**Properties of crystals that contain boron: minimum optical phonon frequency, maximum zone-centre phonon frequency without LO shift and formation energy**

Listed here are 8 crystals that contain boron with their minimum optical phonon frequency, maximum zone-centre phonon frequency without LO shift and formation energy. The values were calculated with PET-OMAD-S+D3(BJ), using UPET 0.3.1.

```
crystal              min. optical phonon at Γ (cm⁻¹)  max. phonon at Γ, no LO shift (cm⁻¹)  formation energy (eV/atom)
B2PN (P-6m2)                                    -243                               1356.29                      0.1704
AlIn2B3N6 (P-6)                                  -78                               1360.92                     -0.4788
Al4B3As6N (R3m)                                   30                                933.01                     -0.0938
Al2In4B2Sb3As5 (Pm)                               38                                578.63                      0.0812
YInB2N4 (R3m)                                     69                                840.29                      0.1582
ScB7N8 (Cm)                                      106                               1490.41                     -1.2135
AlBAsN (R3m)                                     150                                869.81                     -0.6385
BN (wurtzite)                                    447                               1139.34                     -1.4350
```

The formation energy ranges from -1.4350 eV/atom for BN to 0.1704 eV/atom for B2PN. Crystals with a higher formation energy tend to have a lower minimum optical phonon frequency, although the relation is not strict. One exception is YInB2N4: its formation energy of 0.1582 eV/atom is higher than the -0.4788 eV/atom of AlIn2B3N6, but its minimum optical phonon frequency, 69 cm⁻¹, is higher than that of AlIn2B3N6, -78 cm⁻¹. A mean formation energy of -0.0798 eV/atom is found for the 3 crystals that contain indium, and one of -0.6421 eV/atom for the remainder.

Negative entries in the phonon table should be read as imaginary frequencies. Where one occurs, the structure is not stable in the form given.